Table of minimum optical phonon frequency, formation energy, mean nearest-neighbour distance and maximum zone-centre phonon frequency without LO shift for crystals that contain boron

For 21 crystals that contain boron I computed the minimum optical phonon frequency, formation energy, mean nearest-neighbour distance and maximum zone-centre phonon frequency without LO shift using PET-MAD-S 1.6 as implemented in UPET 0.3.1. The values are collected below.

| crystal | min. optical phonon at Γ (cm⁻¹) | formation energy (eV/atom) | mean nearest-neighbour distance (Å) | max. phonon at Γ, no LO shift (cm⁻¹) |
|---|---|---|---|---|
| KAgB2H8 (P3m1) | −556.12 | −0.0679 | 1.38 | 2530 |
| Ca3BBr3N2 (R32) | 51.88 | −1.9312 | 2.21 | 1744 |
| YInB2N4 (P2/m) | 86.49 | −1.0260 | 1.58 | 1700 |
| Ga4B2Sb3N3 (Cm) | −60.63 | 0.0553 | 2.00 | 1622 |
| Li2BC2 (I4/mmm) | 245.73 | 0.7002 | 1.74 | 1569 |
| Sc2B3N5 (C2) | 140.78 | −1.3552 | 1.61 | 1223 |
| YScBN3 (C2/m) | −833.22 | −1.4465 | 1.80 | 1210 |
| Sc4AlBN6 (P3m1) | −287.66 | −1.4689 | 1.91 | 1209 |
| Sc5BN6 (P3m1) | −325.19 | −1.5574 | 1.97 | 1205 |
| YGa2B3N6 (P3m1) | −48.60 | −0.4989 | 1.70 | 1181 |
| InBN2 (P3m1) | 183.90 | 0.0415 | 1.70 | 1158 |
| Al3SiB5 (Amm2) | 134.29 | 0.1601 | 1.95 | 937 |
| GaBSbN (Pmn2_1) | 98.95 | 0.0259 | 1.85 | 887 |
| ZrAlB4 (Pmmm) | 144.40 | −0.4879 | 2.00 | 869 |
| GaBSbN (P3m1) | 90.36 | 0.0435 | 1.85 | 841 |
| GaB2P3 (I-4m2) | 159.30 | −0.3268 | 2.06 | 739 |
| AlCdIr4B4 (C2/m) | 88.23 | −0.3372 | 2.25 | 685 |
| ScAl2BP4 (P3m1) | −27.08 | −0.4791 | 2.25 | 669 |
| AlBSb2 (R3m) | 65.89 | 0.2314 | 2.39 | 550 |
| GaBSb2 (R3m) | 61.87 | 0.1997 | 2.38 | 545 |
| Mg2B (rutile) | 36.49 | 0.3788 | 2.35 | 522 |

In this set the mean nearest-neighbour distance is smallest for KAgB2H8 (1.38 Å) and largest for AlBSb2 (2.39 Å). Where the maximum zone-centre phonon frequency without LO shift is higher, the mean nearest-neighbour distance tends to be smaller, with some exceptions. An exception I find is Ca3BBr3N2, whose maximum zone-centre phonon frequency without LO shift (1744 cm⁻¹) is higher than that of InBN2 (1158 cm⁻¹) while its mean nearest-neighbour distance (2.21 Å) is larger than that of InBN2 (1.70 Å). A negative value in this table of phonon frequencies stands for an imaginary frequency. I take that to mean the structure is not stable in this form.